Using SIESTA 5.4.2 at the PBE level, we have calculated the band gap and effective electron mass of 7 crystals of two elements. The results are collected in the table below. Structural relaxation was carried out beforehand at the r2SCAN level. The column for mean atomic mass is taken from the formula and is not a result of the calculations.

| crystal | structure | mean atomic mass (u) | band gap (eV) | electron mass (mₑ) |
|---|---|---|---|---|
| SiO2 | P3_221 | 20.03 | 6.1 | 0.75 |
| Nb2O5 | Pmmn | 37.97 | 2.2 | 0.63 |
| NaCl | rock salt | 29.22 | 5.3 | 0.40 |
| NaBr | Cmcm | 51.45 | 3.9 | 0.33 |
| AgCl | rock salt | 71.66 | 1.1 | 0.28 |
| InBr | Cmcm | 97.36 | 1.1 | 0.23 |
| AgBr | Cmcm | 93.89 | 0.4 | 0.18 |

Values of the effective electron mass range from 0.18 mₑ for AgBr to 0.75 mₑ for SiO2. The mean atomic mass and the effective electron mass broadly move in opposite directions: where the former is higher, the latter is usually smaller. Comparing Nb2O5 with NaCl illustrates a departure from the trend. With a mean atomic mass of 37.97 u against 29.22 u, Nb2O5 might be expected to follow the pattern, yet its effective electron mass of 0.63 mₑ is larger than the 0.40 mₑ found for NaCl. The mean effective electron mass is 0.25 mₑ for the 3 crystals that contain bromine and 0.52 mₑ for all others. As is typical of PBE, the calculated band gaps are expected to lie below experimental values.